Crystals that contain oxygen, density and volume per atom

Calculated with AFQMC in the unnamed code with VASP 6.6.1, the density and volume per atom of 15 crystals that contain oxygen are listed here. Unlike the other columns, mean atomic mass is taken from the formula, not calculated.

| crystal | structure | density (g/cm³) | mean atomic mass (u) | volume per atom (Å³) |
|---|---|---|---|---|
| K2O | antifluorite | 2.41 | 31.4 | 21.6 |
| BaO | rock salt | 6.00 | 76.7 | 21.2 |
| SrO | rock salt | 5.03 | 51.8 | 17.1 |
| CaO | rock salt | 3.36 | 28.0 | 13.9 |
| SrTiO3 | cubic perovskite | 5.14 | 36.7 | 11.8 |
| MgTiO3 | cubic perovskite | 3.63 | 24.0 | 11.0 |
| SrGeO3 | cubic perovskite | 6.33 | 41.6 | 10.9 |
| CaGeO3 | cubic perovskite | 5.13 | 32.1 | 10.4 |
| SiPbO3 | cubic perovskite | 9.34 | 56.7 | 10.1 |
| SrSiO3 | cubic perovskite | 5.57 | 32.7 | 9.8 |
| CaSiO3 | cubic perovskite | 4.22 | 23.2 | 9.1 |
| MgO | CsCl type | 3.69 | 20.2 | 9.1 |
| Li2O | antifluorite | 2.06 | 10.0 | 8.0 |
| BeO | zinc blende | 2.99 | 12.5 | 6.9 |
| BeO | rock salt | 3.49 | 12.5 | 6.0 |

The volume per atom is largest for K2O and smallest for BeO (rock salt). Where the mean atomic mass is higher, the volume per atom is mostly larger too. An exception is SiPbO3. Its mean atomic mass, 56.7 u, is higher than that of K2O, 31.4 u, but its volume per atom, 10.1 Å³, is smaller than the 21.6 Å³ of K2O. SrSiO3 and MgTiO3 are also an exception: SrSiO3 has the higher mean atomic mass (32.7 u against 24.0 u), yet its volume per atom is smaller (9.8 Å³ against 11.0 Å³). In the series CaO 13.9 Å³, SrO 17.1 Å³, BaO 21.2 Å³, one element moves down its group and the volume per atom rises each time.